Here we compare 7 crystals that contain oxygen. We calculate their minimum direct gap, median optical transition energy and mean nearest-neighbour distance with LAK, using VASP.

| crystal | structure | minimum direct gap (eV) | median optical transition energy (eV) | mean nearest-neighbour distance (Å) |
|---|---|---|---|---|
| W3MoO12 | I4mm | 0.752 | 5.0 | 1.8166 |
| TeO2 | P4_12_12 | 3.617 | 6.8 | 1.8906 |
| SrTiO3 | cubic perovskite | 2.820 | 6.4 | 2.1347 |
| SiO2 | P3_221 | 6.826 | 14.5 | 1.6102 |
| TiO2 | I4_1/amd | 2.978 | 6.0 | 1.9498 |
| MgO | rock salt | 5.946 | 12.8 | 2.1016 |
| MgSiO3 | Cmcm | 6.193 | 14.8 | 1.8466 |

MgSiO3 has the highest median optical transition energy in the table, 14.8 eV, and W3MoO12 has the lowest median optical transition energy, 5.0 eV. On the whole, the crystals with the higher median optical transition energy also have the larger minimum direct gap. Compare SrTiO3 and TiO2. The median optical transition energy of SrTiO3 is higher, 6.4 eV against 6.0 eV, but its minimum direct gap is smaller: 2.820 eV against 2.978 eV.